# Results for crystals with the wurtzite structure: bulk modulus and lattice parameter c

This table contains bulk modulus and lattice parameter c of 9 crystals with the wurtzite structure. The values come from GFN1-xTB calculations run in tblite.

```
crystal,bulk modulus (GPa),c (Å)
InAs,53.0,7.076
CuBr,49.9,6.752
GeC,159.9,5.396
BeTe,88.2,6.449
BeSe,88.7,5.980
BAs,156.1,5.496
SiSn,63.5,7.061
GeSn,65.0,7.079
CuI,53.5,7.196
```

The highest bulk modulus in the table belongs to GeC (159.9 GPa), the lowest to CuBr (49.9 GPa). Crystals with a larger lattice parameter c tend to have a lower bulk modulus. Compared with CuBr, GeSn has a larger lattice parameter c (7.079 Å against 6.752 Å) but a higher bulk modulus (65.0 GPa against 49.9 GPa), contrary to the tendency.